Electron affinity and ionisation energy of sheets that contain sulfur

Here we collect 14 sheets that contain sulfur. For each, the electron affinity and ionisation energy were calculated with PBE, using GPAW. Before these calculations, the structures were relaxed with a different method, r2SCAN.

| crystal | electron affinity (eV) | ionisation energy (eV) |
|---|---|---|
| VReS4 | 4.54 | 5.631 |
| WMoSeS3 | 4.02 | 5.668 |
| CrPS4 | 4.86 | 5.745 |
| Cr2AsPS8 | 5.40 | 5.806 |
| Al6Se5S | 3.86 | 5.819 |
| Al4Se3S | 3.89 | 5.847 |
| CrAsS4 | 5.53 | 5.856 |
| ZrSn2Se5S | 5.46 | 5.857 |
| TiSn3S8 | 5.92 | 6.419 |
| Zr2Hf3S10 | 5.20 | 6.437 |
| ZrS2 | 5.32 | 6.445 |
| ZrSn3S8 | 5.84 | 6.552 |
| HfSn3S8 | 5.78 | 6.566 |
| ZrSn2S6 | 5.66 | 6.590 |

Crystals with a higher ionisation energy mostly have a larger electron affinity as well, although this is a tendency rather than a strict rule. Compare Al6Se5S with VReS4. Although the ionisation energy of Al6Se5S (5.819 eV) is higher than that of VReS4 (5.631 eV), the electron affinity of Al6Se5S (3.86 eV) is smaller than that of VReS4 (4.54 eV). Likewise, Al4Se3S and CrPS4 do not follow the tendency. With 5.847 eV, the ionisation energy of Al4Se3S is higher than the 5.745 eV of CrPS4, but its electron affinity of 3.89 eV is smaller than the 4.86 eV found for CrPS4. Cr2AsPS8 and Al6Se5S have nearly the same ionisation energy (5.806 eV and 5.819 eV), yet their values of electron affinity differ clearly: 5.40 eV against 3.86 eV. For the 4 crystals that contain selenium, the mean electron affinity comes to 4.31 eV. The remaining crystals average 5.41 eV. TiSn3S8 has the largest electron affinity of the table, 5.92 eV. At the other end is Al6Se5S, with 3.86 eV.